Computed Poisson's ratio and density in a set of crystals of space group Pmmm

For 11 crystals of space group Pmmm, the Poisson's ratio and density were calculated with PET-OMat-S, using UPET. The results are given in the following table.

```
crystal    Poisson's ratio  density (g/cm³)
CoNiPt2             0.2871            15.76
MnCoPdPt            0.2429            12.46
TaIrO4              0.3513            10.48
FeNiPdRh            0.2761            10.16
Mn3Fe3Ge2           0.3052             8.57
Mn3Co2Ni7           0.2791             8.55
Hf2TiNbO8           0.3112             7.13
Ti2ZnSn             0.2846             6.65
CdSnS2              0.3272             5.34
LiLaCdP2            0.2640             5.26
TiNbAl2             0.2947             4.89
```

The highest density in the table is that of CoNiPt2, at 15.76 g/cm³, and the lowest is that of TiNbAl2, at 4.89 g/cm³. Within this set, the density gives no clear indication of the Poisson's ratio. Averaged over the 3 crystals that contain cobalt, the density is 12.26 g/cm³, against 7.31 g/cm³ for the remaining crystals.